All 10 films that contain chromium in the table were run through VASP with PBE to obtain their work function and surface energy.

| crystal | crystal structure | film | work function (eV) | surface energy (J/m²) |
|---|---|---|---|---|
| CrO2(100) | P4_2/mnm | 8.9 Å | 6.123 | 0.90 |
| MnCrB8(100) | C2/m | 10.8 Å | 5.324 | 3.74 |
| Zn2CrTe3(010) | Imm2 | 19.8 Å | 4.840 | 0.22 |
| CrSb(10-10) | NiAs type | 7.0 Å | 4.827 | 0.93 |
| Cr3Se4(110) | C2/m | 3.5 Å | 4.796 | 0.41 |
| CrSi(001) | P2_13 | 4.6 Å | 4.605 | 1.84 |
| CrCo2Si(110) | Heusler | 4.0 Å | 4.554 | 2.14 |
| CrGeTe2(001) | Pnnm | 4.1 Å | 4.271 | 0.20 |
| Hf2CrN3(10-10) | P-3m1 | 11.0 Å | 3.783 | 2.47 |
| Sr2CrO4(001) | I4/mmm | 12.7 Å | 2.658 | 0.57 |

Across these crystals, surface energy and work function do not follow each other in any evident way. Of all entries, CrO2(100) comes out with the largest work function (6.123 eV) and Sr2CrO4(001) with the smallest work function (2.658 eV).